Calculated volume per atom and lattice parameter b of crystals of space group Pm

The table below lists the volume per atom and lattice parameter b of 13 crystals of space group Pm, calculated at the PBE+D3(BJ) level with VASP 6.6.1.

```json
[
  {"crystal": "Re2W2SeS7", "volume per atom (Å³)": 17.5, "b (Å)": 3.144},
  {"crystal": "Ti4SeS7", "volume per atom (Å³)": 18.8, "b (Å)": 3.371},
  {"crystal": "YTaS6", "volume per atom (Å³)": 20.2, "b (Å)": 3.517},
  {"crystal": "HfPt3Se5S3", "volume per atom (Å³)": 20.5, "b (Å)": 3.671},
  {"crystal": "YTaSe3S3", "volume per atom (Å³)": 21.2, "b (Å)": 3.583},
  {"crystal": "Nb3MoTe3Se2S3", "volume per atom (Å³)": 21.3, "b (Å)": 3.296},
  {"crystal": "NbSnSeS3", "volume per atom (Å³)": 22.0, "b (Å)": 3.532},
  {"crystal": "TiVMo2Te8", "volume per atom (Å³)": 24.0, "b (Å)": 3.441},
  {"crystal": "Sb8Se5S7", "volume per atom (Å³)": 24.7, "b (Å)": 3.898},
  {"crystal": "Zr4Te2Se5S", "volume per atom (Å³)": 25.2, "b (Å)": 3.701},
  {"crystal": "Al4Ga2Sb3As2P", "volume per atom (Å³)": 25.3, "b (Å)": 4.153},
  {"crystal": "Sn4Te2Se3S3", "volume per atom (Å³)": 25.8, "b (Å)": 3.819},
  {"crystal": "ZrHf3Te3Se5", "volume per atom (Å³)": 26.0, "b (Å)": 3.790}
]
```

At the top of the range for volume per atom is ZrHf3Te3Se5, with 26.0 Å³. At the bottom is Re2W2SeS7, with 17.5 Å³. On the whole, crystals with a larger lattice parameter b also have a larger volume per atom. Compare HfPt3Se5S3 with TiVMo2Te8: lattice parameter b 3.671 Å against 3.441 Å, volume per atom 20.5 Å³ against 24.0 Å³. Here the larger lattice parameter b comes with a smaller volume per atom, contrary to the tendency. Averaged over the 10 crystals that contain sulfur, the volume per atom is 21.7 Å³. For the others the mean is 25.1 Å³.